## Results for crystals of four elements: effective electron masses

For 14 crystals of four elements, the effective electron masses were calculated with PBE in GPAW with local orbitals. The results are given below. The crystal structures were relaxed with PBEsol before these calculations. Mean atomic masses are taken from the chemical formulas, not from the calculations.

| crystal | electron mass (mₑ) | mean atomic mass (u) |
|---|---|---|
| MgZnHg2Se4 (I-42m) | 0.047 | 100.84 |
| GaCuSeS (Cc) | 0.088 | 61.08 |
| ZnBe2Cd3Te6 (P1) | 0.118 | 98.85 |
| Mg3Zn2CdTe6 (P3m1) | 0.118 | 90.14 |
| ZnBeCdTe3 (Cc) | 0.121 | 94.93 |
| Mg2ZnCdS4 (Pm) | 0.198 | 44.33 |
| LiInSn2O6 (Pmm2) | 0.217 | 45.52 |
| AlGaBP3 (P3m1) | 0.401 | 33.41 |
| LiAl4Ag3O8 (C2) | 0.424 | 35.40 |
| TaPb2SbO6 (Amm2) | 0.613 | 81.31 |
| ZrHfGe2O8 (I-4) | 0.884 | 45.25 |
| CaZnC2O6 (R-3) | 0.985 | 22.55 |
| Hf2TiSi3O12 (P2) | 2.406 | 37.84 |
| TiSnSe4O12 (P-1) | 2.448 | 37.47 |

The largest and smallest values of effective electron mass are found for TiSnSe4O12 (2.448 mₑ) and MgZnHg2Se4 (0.047 mₑ) respectively. There is an inverse tendency: where the mean atomic mass is higher, the effective electron mass is usually smaller. The tendency does not hold for TaPb2SbO6 and Mg2ZnCdS4. Although TaPb2SbO6 has a higher mean atomic mass (81.31 u against 44.33 u), its effective electron mass is larger (0.613 mₑ against 0.198 mₑ).

The calculations say nothing about whether all of these crystals can be made, and some of them exist only on paper.